Values of ionisation energy, electron affinity and minimum direct gap in films that contain oxygen

Below are calculated ionisation energy, electron affinity and minimum direct gap for 7 films that contain oxygen. The values come from HSE06 calculations run in VASP 6.6.1. The crystal structures had been relaxed beforehand with PBEsol.

| crystal | crystal structure | film | ionisation energy (eV) | electron affinity (eV) | minimum direct gap (eV) |
|---|---|---|---|---|---|
| TiSiO4(100) | Cmmm | 12.5 Å | 8.71 | 5.9 | 2.8 |
| SnO2(100) | rutile | 4.8 Å | 9.21 | 5.9 | 3.5 |
| TiO2(010) | Pbca | 13.8 Å | 8.82 | 5.0 | 3.8 |
| YVO4(110) | I4_1/amd | 7.5 Å | 8.54 | 4.3 | 4.2 |
| NbInO4(001) | P2/c | 10.3 Å | 7.82 | 3.6 | 4.3 |
| MoSnO4(110) | I4_1md | 4.7 Å | 7.30 | 3.5 | 3.9 |
| ThSiO4(110) | – | 13 Å, O at the surface | 8.14 | 2.2 | 5.9 |

Crystals with a larger electron affinity tend to have a smaller minimum direct gap. Compare YVO4(110) and MoSnO4(110): electron affinity 4.3 eV and 3.5 eV, minimum direct gap 4.2 eV and 3.9 eV. Despite the larger electron affinity, YVO4(110) has the larger minimum direct gap. The minimum direct gap ranges from 2.8 eV for TiSiO4(100) to 5.9 eV for ThSiO4(110).